Single layers: in-plane Young's modulus and band gap

Below are the in-plane Young's modulus and band gap of 10 single layers. All values were calculated with GFN1-xTB using tblite.

```
crystal  in-plane Young's modulus (N/m)  band gap (eV)
SiGe3C4                          117.58            2.5
Nb2Se3S                           26.50            0.0
Zr3SnS8                           49.66            0.5
Si                                56.90            0.0
NbWSeS3                           68.83            0.0
Ge                                48.55            0.0
SiC                              124.48            3.3
Mo3SeS5                           78.22            1.3
NbWS4                             72.18            0.0
NbMoS4                            66.01            0.0
```

- In most cases, the crystals whose band gap is larger also have a higher in-plane Young's modulus.
- Not every pair follows this. For Zr3SnS8, the band gap is larger than for NbWS4 (0.5 eV against 0.0 eV), but the in-plane Young's modulus is lower (49.66 N/m against 72.18 N/m).
- Averaged over the 3 crystals that contain silicon, the in-plane Young's modulus is 99.65 N/m. For the rest it is 58.56 N/m.